**Table of ionisation energy, band gap and maximum atomic spin moment for sheets that contain chromium**

The ionisation energy, band gap and maximum atomic spin moment listed here for 8 sheets that contain chromium are calculated values (r2SCAN+rVV10, VASP 6.6.1).

```
crystal,form,ionisation energy (eV),band gap (eV),max. spin moment of an atom (μB)
VCrP2Se8,single layer,5.40,0.3,3.102
CrCoS2Br2,single layer,6.39,0.7,3.021
CrSBr,single layer,6.57,1.0,3.054
CrH2O2,single layer,2.87,1.1,3.634
CrPS4,single layer,6.13,1.4,2.994
CrClO,single layer,6.47,1.5,2.908
CrBr3,2 layers,6.91,2.0,3.044
CrCl3,single layer,7.42,2.5,2.955
```

On the whole, the ionisation energy is higher for crystals whose band gap is larger. An exception: CrH2O2 has a larger band gap than CrCoS2Br2 (1.1 eV against 0.7 eV), yet its ionisation energy is lower (2.87 eV against 6.39 eV).